## Table of band gap, density and mean nearest-neighbour distance for crystals of space group R-3

The values of band gap, density and mean nearest-neighbour distance in this table are calculated, not measured. They come from r2SCAN runs in VASP for 10 crystals of space group R-3. Mean atomic masses are taken from the formulas.

```
crystal     band gap (eV)  density (g/cm³)  mean atomic mass (u)  mean nearest-neighbour distance (Å)
Al6WO12             3.502              5.2                    28                                1.868
CsSbF6              6.219              4.3                    46                                2.047
Sr3WO6              3.651              5.6                    54                                2.100
SnPbO3              3.580              7.2                    75                                2.112
ScFeBi2O6           1.499              7.7                    61                                2.119
TaNb6N7             0.000              9.2                    60                                2.142
La2O3               4.058              5.8                    65                                2.381
PdPt3As8            0.000              9.9                   108                                2.448
Al10CuW             0.000              4.7                    43                                2.729
Zr3Hf3AlSn          0.000              9.3                   119                                2.831
```

The mean band gap is 3.258 eV for the 5 crystals that contain oxygen. It is 1.244 eV for the remaining ones. A larger band gap usually goes with a smaller mean nearest-neighbour distance here. This is a tendency, not a strict rule. Compare La2O3 with Al6WO12. The band gap of La2O3 is larger, at 4.058 eV versus 3.502 eV. Its mean nearest-neighbour distance, at 2.381 Å versus 1.868 Å, is larger all the same.